# Crystals of space group Pmmn that contain oxygen: effective electron mass and formation energy

None of the values below were measured. The effective electron mass and formation energy of these 7 crystals of space group Pmmn that contain oxygen were calculated with PBEsol in GPAW 26.7.0. The column for mean atomic mass is the exception here: it is read off the formula, not computed.

| crystal | electron mass (mₑ) | mean atomic mass (u) | formation energy (eV/atom) |
|---|---|---|---|
| CsRbO2 | 0.613 | 62.59 | −1.08 |
| SiGe2SnO8 | 0.250 | 35.00 | −1.94 |
| TiSiGe2O8 | 0.936 | 29.10 | −2.29 |
| Mg2Hg2OF6 | 0.559 | 52.71 | −2.30 |
| Mg2Zn2OF6 | 0.445 | 28.12 | −2.71 |
| NaTa3O8 | 1.049 | 57.82 | −2.74 |
| Ta2O5 | 0.411 | 63.13 | −2.85 |

Knowing the mean atomic mass of a crystal here says little about its effective electron mass. NaTa3O8 tops the list for effective electron mass with 1.049 mₑ, while SiGe2SnO8 comes last with 0.250 mₑ.